Minimum direct gaps computed for crystals that contain aluminium

Quantum ESPRESSO 7.5 was used to calculate minimum direct gaps at the PBE level for 12 crystals that contain aluminium, and the table reports the values obtained. Atomic positions and cell parameters were taken from a preceding PBEsol relaxation. Unlike the other quantities, the mean atomic mass requires no calculation of the crystal. It is fixed by the formula.

<table>
<tr><th>crystal</th><th>structure</th><th>minimum direct gap (eV)</th><th>mean atomic mass (u)</th></tr>
<tr><td>Al2In3Sb5</td><td>I-4m2</td><td>0.3</td><td>101</td></tr>
<tr><td>Al2Ga3Sb5</td><td>R3m</td><td>0.3</td><td>87</td></tr>
<tr><td>Al2Ga2Sb3P</td><td>P-4m2</td><td>0.7</td><td>74</td></tr>
<tr><td>NbAlPb2O6</td><td>P4/mmm</td><td>0.9</td><td>63</td></tr>
<tr><td>La2ScAlO6</td><td>I4/m</td><td>3.6</td><td>45</td></tr>
<tr><td>GaAlP2</td><td>P-4m2</td><td>1.6</td><td>40</td></tr>
<tr><td>SrZrAl2O6</td><td>P4/mmm</td><td>2.4</td><td>33</td></tr>
<tr><td>NbAlO4</td><td>C2/m</td><td>3.9</td><td>31</td></tr>
<tr><td>GaAl3N4</td><td>Cm</td><td>3.5</td><td>26</td></tr>
<tr><td>ScAl4GaN6</td><td>Cm</td><td>3.4</td><td>26</td></tr>
<tr><td>Al2SiGeO7</td><td>Cm</td><td>3.6</td><td>24</td></tr>
<tr><td>AlGaP2O8</td><td>C2</td><td>5.0</td><td>24</td></tr>
</table>

Mean atomic mass and minimum direct gap tend to move in opposite directions in this table. Compare La2ScAlO6 (mean atomic mass 45 u, minimum direct gap 3.6 eV) with ScAl4GaN6 (mean atomic mass 26 u, minimum direct gap 3.4 eV). Here the crystal with the higher mean atomic mass has the larger minimum direct gap. The calculations leave open whether every crystal here can be made. Several may exist only on paper.